We calculated the lattice parameter c, mean nearest-neighbour distance, band gap and density of 8 crystals of space group P-31m with LDA, using SIESTA. The values are collected below.

```
crystal  c (Å)  mean nearest-neighbour distance (Å)  band gap (eV)  density (g/cm³)
W2Si     5.404                               2.4205            0.0            12.80
Nb2N     4.932                               2.1380            0.0             8.48
Ta2N     4.886                               2.1231            0.0            16.21
GeSb2O6  4.732                               2.0613            1.2             5.86
CaSb2O6  4.891                               2.0575            2.4             5.29
SrRu2O6  4.919                               1.9806            0.0             5.49
V2N      4.468                               1.9618            0.0             6.39
Cr2N     4.337                               1.8899            0.0             7.11
```

At the two ends of the density range are Ta2N, with 16.21 g/cm³, and CaSb2O6, with 5.29 g/cm³. Sorting by density roughly reverses the order by band gap: a higher density mostly goes with a smaller band gap. GeSb2O6 goes against this tendency. Its density is higher than that of SrRu2O6 (5.86 g/cm³ against 5.49 g/cm³), yet its band gap is larger (1.2 eV against 0.0 eV). In the series V2N 6.39 g/cm³, Nb2N 8.48 g/cm³, Ta2N 16.21 g/cm³, each step down the group gives a higher density. LDA typically underestimates volumes by a small amount, so the densities it gives are slightly overestimated.